## Maximum gap near the Fermi level and maximum atomic spin moment for point defects in crystals that contain chlorine

For 12 point defects in crystals that contain chlorine, GPAW 26.7.0 calculations at the HSE06@PBE level give the maximum gap near the Fermi level and maximum atomic spin moment shown below. Before these calculations, each structure was relaxed with PBE+D3(BJ).

```
crystal    crystal structure                                                               defect  max. gap near the Fermi level (eV)  max. spin moment of an atom (μB)
MgZnCl4                 C2/m                                                               25% Ga                               2.969                              0.34
ZrHfCl8                   P2                                            S-doped, cell of 30 atoms                               2.604                              0.41
AlClO                   Pmmn                                            P-doped, cell of 24 atoms                               3.175                              0.25
MgCl2                   R-3m                     6.25% Se, +2% biaxial strain in the (0001) plane                               3.725                              0.34
ZrCl4                   P2/c                           Cl vacancy (2-fold site), cell of 29 atoms                               3.655                              0.32
Pb2I3Cl                 P3m1                                     H interstitial, cell of 37 atoms                               2.059                              0.07
HfNCl                   R-3m  C-doped, +1.6% biaxial strain in the (0001) plane, cell of 24 atoms                               1.716                              0.17
BiSCl                   Pnma                                           Sb-doped, cell of 24 atoms                               1.054                              0.15
CdCl2                   R-3m                                           In-doped, cell of 36 atoms                               2.861                              0.25
Al2PBrCl2               P2/m                                           Zr-doped, cell of 24 atoms                               1.334                              0.50
MgCdCl4                 C2/m                                           Sb-doped, cell of 36 atoms                               2.536                              0.34
HfCl4                   P2/c                                           Se-doped, cell of 30 atoms                               2.482                              0.35
```

- Maximum gap near the Fermi level ranges from 1.054 eV for Sb-doped BiSCl to 3.725 eV for MgCl2 with 6.25% Se.
- Maximum atomic spin moment and maximum gap near the Fermi level are not clearly related in these data.
- Averaged over the 3 crystals that contain magnesium, the maximum gap near the Fermi level is 3.077 eV. Over the remaining crystals it is 2.327 eV.